Using the unnamed code, I obtained the band gaps of 9 crystals that contain sulfur at the r2SCAN+SOC level. These calculated values are listed in the table. The mean atomic mass follows from the formula and does not depend on the calculations.

```
crystal     structure  band gap (eV)  mean atomic mass (u)
Rb2S     antifluorite           2.46                  67.7
BaS3          P-42_1m           1.76                  58.4
TlAsS2         P2_1/c           1.70                  85.9
Tl3AsS4          Pnma           1.69                 102.0
ZrS2        CdI2 type           1.36                  51.8
WS2          P6_3/mmc           1.20                  82.7
CuInS2   chalcopyrite           0.45                  60.6
TaS2         P6_3/mmc           0.00                  81.7
MoS2            P-3m1           0.00                  53.4
```

The mean atomic mass and the band gap show no consistent relation across these crystals. Although the mean atomic mass is almost equal for WS2 (82.7 u) and TaS2 (81.7 u), the band gap is 1.20 eV for the former and 0.00 eV for the latter.